### Calculated effective hole mass and minimum direct gap for crystals that contain gallium

Below are the effective hole mass and minimum direct gap of 7 crystals that contain gallium. None of these numbers are measured. They come from LMBJ calculations done in VASP 6.6.1. Before these calculations, the structures had been relaxed with a different method, r2SCAN.

```
crystal            hole mass (mₑ)  minimum direct gap (eV)
AlGaInP3 (Imm2)              0.33                      2.3
GaInAu2S4 (I-42m)            0.31                      0.5
GaAlSb2 (Pmn2_1)             0.19                      1.0
AlGa2AsP2 (Imm2)             0.34                      2.6
AlGa2Sb2As (Imm2)            0.17                      1.3
AlGaInAs3 (Imm2)             0.21                      1.4
AlGaTe2 (I4/mcm)             0.41                      0.6
```

Comparing the effective hole mass with the minimum direct gap across the table, no obvious trend shows up. AlGaTe2 has the largest effective hole mass, at 0.41 mₑ, while AlGa2Sb2As has the smallest, at 0.17 mₑ.